The table lists elastic constant C13, density and formation energy for 8 crystals that contain strontium, calculated with optB88-vdW in SIESTA.

| crystal | structure | C13 (GPa) | density (g/cm³) | formation energy (eV/atom) |
|---|---|---|---|---|
| BaSrF4 | R-3m | 55.98 | 4.662 | -4.404 |
| SrPbF4 | R-3m | 62.91 | 6.124 | -3.583 |
| SrZnO2 | P4/mmm | 28.34 | 5.419 | -2.312 |
| SrCuO2 | P4/mmm | 43.02 | 5.602 | -2.058 |
| K2SrSb2O7 | I4/mmm | 40.87 | 4.828 | -1.986 |
| SrGe2 | I4/mmm | 2.53 | 4.362 | -0.352 |
| SrC2 | I4/mmm | 14.42 | 3.237 | -0.196 |
| SrSi2 | I4/mmm | -2.02 | 2.779 | -0.063 |

The highest elastic constant C13 belongs to SrPbF4 (62.91 GPa), the lowest to SrSi2 (-2.02 GPa). The formation energy is mostly lower where the elastic constant C13 is higher. Against this tendency, the elastic constant C13 of SrPbF4 exceeds that of BaSrF4 (62.91 GPa against 55.98 GPa), while its formation energy is higher: -3.583 eV/atom against -4.404 eV/atom.